### Overview of band gap and effective electron mass in crystals that contain oxygen

For 8 crystals that contain oxygen, the band gap and effective electron mass were calculated with RPBE using GPAW, and the results are given below. The crystal structures were relaxed beforehand with a different method, PBE. The column for mean atomic mass is derived from the formula alone.

```
crystal	structure	band gap (eV)	mean atomic mass (u)	electron mass (mₑ)
CaMgWMoO8	I-4	3.140	39.35	2.0
AlInO3	R32	2.420	37.96	0.3
ZrHfPb2O6	P4mm	2.276	78.01	0.3
LaTaPb2O6	Pmm2	2.086	83.03	0.4
HfTiGe2O6	Pmm2	1.648	46.76	0.5
SiGe2SnO8	P-1	1.431	35.00	0.2
MgZn2O3	P3m1	1.319	33.84	0.2
MgCd2O3	P3m1	0.416	49.52	0.1
```

As a tendency, the band gap grows with the effective electron mass across these crystals. Compare HfTiGe2O6 and AlInO3: the effective electron mass is 0.5 mₑ for HfTiGe2O6 and 0.3 mₑ for AlInO3, yet the band gap of HfTiGe2O6, 1.648 eV, is smaller than that of AlInO3, 2.420 eV.